Crystals of space group Pmm2 that contain sulfur: calculated lattice parameter a and formation energy

For 12 crystals of space group Pmm2 that contain sulfur, the lattice parameter a and formation energy were obtained from PBE+D3(BJ) calculations in GPAW 26.7.0 and are collected in the following table.

```
crystal,a (Å),formation energy (eV/atom)
NbMo3S8,3.1900,-1.0542
Nb2WSnSe4S4,3.4066,-0.6552
NbVReWS8,3.1916,-0.9069
ReMo3S8,3.1326,-0.8703
NbW3S8,3.1888,-1.0152
NbSnSe2S2,3.5190,-0.5527
AlAuSeS,3.9223,-0.3013
TiSiS2,3.2656,-0.7593
NbReSn2S8,3.3743,-0.4857
TiVWMoS8,3.1726,-1.0218
TaW3S8,3.1905,-1.0120
VW3S8,3.1526,-0.9685
```

In most cases, the formation energy is higher where the lattice parameter a is larger. A deviation is observed for NbMo3S8 compared with ReMo3S8. Its lattice parameter a is larger (3.1900 Å against 3.1326 Å), but its formation energy (-1.0542 eV/atom) is lower than that of ReMo3S8 (-0.8703 eV/atom).

Likewise, NbW3S8 has a larger lattice parameter a than VW3S8 (3.1888 Å and 3.1526 Å, respectively), yet the formation energy of NbW3S8 is lower (-1.0152 eV/atom compared with -0.9685 eV/atom). Averaged over the 3 crystals that contain selenium, the lattice parameter a is 3.6160 Å. For the rest of the table, the average is 3.2065 Å.